### Calculated work function and mean nearest-neighbour distance of films with (010) faces

The table lists the work function and mean nearest-neighbour distance of 11 films with (010) faces, calculated with PBEsol in GPAW.

\begin{tabular}{lrrrr}
\hline
crystal & crystal structure & film & work function (eV) & mean nearest-neighbour distance (Å) \\
\hline
MoSi2C3(010) & Imm2 & 14.4 Å & 5.221 & 1.8645 \\
TiGe2(010) & Fddd & 10.7 Å & 4.617 & 2.5942 \\
HfPdSi(010) & Pnma & 3.9 Å & 4.441 & 2.5506 \\
Hf4ZnSn(010) & C2/m & 5.4 Å & 3.656 & 2.8818 \\
VWSi4(010) & Cmmm & 3.9 Å & 4.409 & 2.4727 \\
MnFeB2(010) & Pmc2\_1 & 12.1 Å & 4.918 & 1.9359 \\
TiAl2(010) & Pmmn & 3.7 Å & 3.845 & 2.6739 \\
CrPbO4(010) & Cmmm & 6.7 Å & 5.945 & 1.9487 \\
SrAl2Ga2(010) & C2/m & 4.4 Å & 3.844 & 2.7775 \\
ScCu(010) & Cmcm & 19.8 Å & 3.518 & 2.6465 \\
MgCu2O3(010) & Pmmn & 18.7 Å & 5.565 & 1.9519 \\
\hline
\end{tabular}

The work function ranges from 3.518 eV for ScCu(010) to 5.945 eV for CrPbO4(010). Crystals with a larger mean nearest-neighbour distance tend to have a smaller work function. TiGe2(010) and VWSi4(010) go against this tendency. The mean nearest-neighbour distance of TiGe2(010) is larger (2.5942 Å against 2.4727 Å), while its work function is larger: 4.617 eV against 4.409 eV. Although their mean nearest-neighbour distance is almost identical, at 1.9359 Å for MnFeB2(010) and 1.9487 Å for CrPbO4(010), the two differ clearly in work function, with 4.918 eV and 5.945 eV.